Here we collect the minimum direct gaps of 11 crystals of space group P3m1. The values come from calculations with LDA, run in Quantum ESPRESSO. Before these calculations, the structures were relaxed with a different method, PBE+D3(BJ). The column for mean atomic mass does not come from the calculations. It is taken from the formula.

| crystal | minimum direct gap (eV) | mean atomic mass (u) |
|---|---|---|
| Sb2Te2ICl | 0.562 | 110.2 |
| As2Te2ICl | 0.776 | 94.6 |
| Zr2HfSeS5 | 0.937 | 66.7 |
| Bi2Te2ICl | 0.943 | 139.3 |
| W4Te3Se5 | 0.982 | 126.1 |
| CuI | 1.379 | 95.2 |
| W4SeS7 | 1.379 | 86.6 |
| Na2CuBr2Cl | 1.411 | 50.8 |
| AlBN2 | 1.556 | 16.5 |
| ScGaO3 | 1.658 | 32.5 |
| ScAlO3 | 3.494 | 24.0 |

In this table, the minimum direct gap of ScAlO3 is the largest, at 3.494 eV. That of Sb2Te2ICl is the smallest, at 0.562 eV. In most cases, a higher mean atomic mass comes with a smaller minimum direct gap. W4Te3Se5 and As2Te2ICl break the pattern. The mean atomic mass is 126.1 u for W4Te3Se5 and 94.6 u for As2Te2ICl. The minimum direct gap is 0.982 eV for W4Te3Se5 and 0.776 eV for As2Te2ICl, so that of W4Te3Se5 is larger.